# Crystals of three elements: calculated transverse speed of sound and elastic constant C44

The table below collects the transverse speed of sound and elastic constant C44 of 10 crystals of three elements, all of which were calculated at the PET-MAD-S 1.6 level with UPET 0.3.1.

| crystal | structure | transverse speed of sound (km/s) | C44 (GPa) |
|---|---|---|---|
| GeSnPb4 | P3m1 | 1.383 | 12.6 |
| Ga7AsP6 | R3m | 3.339 | 42.6 |
| Ta3VO10 | P-4 | 2.723 | 44.7 |
| ScGaAu | P6_3mc | 2.079 | 46.3 |
| Ni3Sn2P2 | R-3m | 2.214 | 52.7 |
| ZrSiN2 | P4/mmm | 4.271 | 61.7 |
| HfTiN2 | R3m | 3.111 | 72.3 |
| BaTaO3 | cubic perovskite | 3.346 | 77.7 |
| TiMoN | I-4m2 | 3.934 | 100.0 |
| LuAl3C3 | P6_3/mmc | 4.938 | 151.1 |

GeSnPb4 has the lowest elastic constant C44 in the table, 12.6 GPa, whereas that of LuAl3C3, 151.1 GPa, is the highest. Taken together, the entries show the transverse speed of sound growing with the elastic constant C44 in most cases, so that a higher elastic constant C44 mostly goes with a higher transverse speed of sound. One departure from the trend concerns Ni3Sn2P2 and Ga7AsP6. Although the elastic constant C44 of Ni3Sn2P2 is higher, at 52.7 GPa compared with 42.6 GPa, its transverse speed of sound is lower, 2.214 km/s against 3.339 km/s. Another case runs against the tendency. Although the elastic constant C44 of BaTaO3 (77.7 GPa) is higher than that of ZrSiN2 (61.7 GPa), its transverse speed of sound, at 3.346 km/s, is lower than the 4.271 km/s found for ZrSiN2.